## Calculated maximum atomic spin moment, lattice parameter a and formation energy: crystals of space group P-42_1m

This table gives calculated values of the maximum atomic spin moment, lattice parameter a and formation energy for 10 crystals of space group P-42_1m. All values come from PBE+U calculations run in VASP 6.6.1. These calculations cannot decide whether each crystal can be made in practice, and a few of them exist only on paper.

```
crystal     max. spin moment of an atom (μB)  a (Å)  formation energy (eV/atom)
Ca2MnSn2O7                              4.56   8.69                      -2.335
Ba2FeSi2O7                              3.73   8.41                      -3.130
Ba2FeGe2O7                              3.72   8.59                      -2.552
Sr2FeSn2O7                              3.71   8.64                      -2.290
Ba2FeSn2O7                              3.71   8.84                      -2.321
CoGe2Pb2O7                              2.70   8.33                      -1.822
Ca2CoSn2O7                              2.67   8.41                      -2.235
Sr2NiSn2O7                              1.78   8.37                      -2.211
K2V2CuO7                                0.57   8.77                      -2.176
Li2V2ZnO7                               0.00   8.40                      -2.272
```

If you compare the maximum atomic spin moment and the formation energy column, you will see that a larger maximum atomic spin moment mostly goes with a lower formation energy. Not every pair fits. Take CoGe2Pb2O7 (maximum atomic spin moment 2.70 μB, formation energy -1.822 eV/atom) and Li2V2ZnO7 (maximum atomic spin moment 0.00 μB, formation energy -2.272 eV/atom): CoGe2Pb2O7 has the larger maximum atomic spin moment, yet its formation energy is higher.

Averaged over the 4 crystals that contain iron, the maximum atomic spin moment comes to 3.72 μB. The other crystals average 2.05 μB. Look at the series Ba2FeSi2O7 3.73 μB, Ba2FeGe2O7 3.72 μB, Ba2FeSn2O7 3.71 μB. One element goes down its group from left to right, and the maximum atomic spin moment decreases every time.